# Overview of the calculated maximum atomic spin moment and gap between filled and empty levels of arsenic vacancies

The maximum atomic spin moment and gap between filled and empty levels reported here for 6 arsenic vacancies are calculated values. They were obtained with GPAW 26.7.0, using PBEsol.

```
crystal  crystal structure                                                                 defect  max. spin moment of an atom (μB)  gap between filled and empty levels (eV)
BAs                      –                                    As vacancy, sheet, cell of 31 atoms                             0.159                                     0.261
Al2AsP               P-4m2                                           As vacancy, cell of 31 atoms                             0.041                                     0.000
NiAs2O4           P4_2/mbc                                           As vacancy, cell of 27 atoms                             1.632                                     0.146
AlAs                Cmc2_1  As vacancy, −1% biaxial strain in the (10-10) plane, cell of 31 atoms                             0.058                                     0.000
BeSiAs2              I-42d                                           As vacancy, cell of 31 atoms                             0.104                                     0.000
ScAsO4            I4_1/amd                                           As vacancy, cell of 35 atoms                             0.281                                     0.844
```

The maximum atomic spin moments and gaps between filled and empty levels in the table are broadly correlated: crystals with a larger maximum atomic spin moment mostly show a larger gap between filled and empty levels. One deviation from the trend is found when the As vacancy in NiAs2O4 is compared with the As vacancy in BAs: with a larger maximum atomic spin moment (1.632 μB against 0.159 μB), the As vacancy in NiAs2O4 nevertheless has a gap between filled and empty levels that is smaller (0.146 eV against 0.261 eV).